The rows hold 10 crystals that contain cadmium. Their effective hole mass, formation energy and band gap are calculated values, obtained with PBE in VASP. Mean atomic masses follow from the formulas. They are not results of the calculations.

| crystal | hole mass (mₑ) | formation energy (eV/atom) | band gap (eV) | mean atomic mass (u) |
|---|---|---|---|---|
| Zn5CdO6 (P-4m2) | 0.23 | -1.348 | 0.339 | 45 |
| MnCdS2 (Pmn2_1) | 0.33 | -0.584 | 0.500 | 58 |
| Cd3HgSb4S8Cl4 (Pm) | 1.89 | -0.520 | 1.456 | 71 |
| Zn2Cd3HgS6 (Cm) | 0.32 | -0.582 | 0.879 | 72 |
| Cd4SeS3 (P-43m) | 0.25 | -0.626 | 0.866 | 78 |
| MgZnCd2Se4 (Pm) | 0.29 | -0.785 | 0.998 | 79 |
| CaY4CdSe8 (F-43m) | 0.52 | -1.715 | 1.260 | 81 |
| Cd12Te2Se9S (Cm) | 0.19 | -0.586 | 0.512 | 98 |
| Cd5Te3Se2 (I-4m2) | 0.13 | -0.511 | 0.429 | 110 |
| Rb2CdSnI6 (P4/m) | 0.32 | -1.030 | 0.960 | 116 |

Where the band gap is larger, the effective hole mass is mostly larger too. MgZnCd2Se4 breaks the tendency. With 0.998 eV, its band gap is larger than the 0.500 eV of MnCdS2. Its effective hole mass of 0.29 mₑ is smaller than the 0.33 mₑ of MnCdS2. No crystal in the table exceeds Cd3HgSb4S8Cl4 in effective hole mass, at 1.89 mₑ. None falls below Cd5Te3Se2, at 0.13 mₑ.